Films that contain aluminium: work function and density of states near the Fermi level

PBEsol calculations performed in GPAW provide the work function and density of states near the Fermi level of the 13 films that contain aluminium collected here.

| crystal | crystal structure | film | work function (eV) | DOS within 0.2 eV of the Fermi level (states/eV per atom) |
|---|---|---|---|---|
| TiAlW(001) | Fmm2 | 20.9 Å | 4.528 | 1.0 |
| SrAlGa(11-20) | P-6m2 | 10.9 Å | 3.722 | 0.9 |
| Al2CoRu2(001) | – | 14 Å, Co at the surface | 4.667 | 0.8 |
| Ti3Ta2AlC3(11-20) | – | 9 Å, Al at the surface | 3.864 | 0.6 |
| Mn2AlGaGe2(001) | – | 12 Å, Ga at the surface | 4.830 | 0.5 |
| LaYAl6(11-20) | P-6m2 | 12.9 Å | 3.681 | 0.5 |
| TiAl2(010) | – | 12 Å, Al at the surface | 4.324 | 0.5 |
| Al4Ni3Pt(100) | Cmmm | 5.8 Å | 4.146 | 0.5 |
| Sr2Ca3Al5Si5(11-20) | – | 10 Å, Sr at the surface | 3.726 | 0.5 |
| ZnAlPd(110) | – | 8 Å, Zn at the surface | 4.121 | 0.4 |
| AlAgAu(11-20) | R3m | 5.9 Å | 4.381 | 0.3 |
| Al3Ni2(0001) | – | 10 Å, Al at the surface | 4.082 | 0.3 |
| AlP(10-10) | NiAs type | 12.4 Å | 5.687 | 0.2 |

A comparison of the density of states near the Fermi level and work function columns reveals no consistent trend. Averaged over the 3 crystals that contain titanium, the density of states near the Fermi level is 0.7 states/eV per atom. For the remaining crystals the mean is 0.5 states/eV per atom.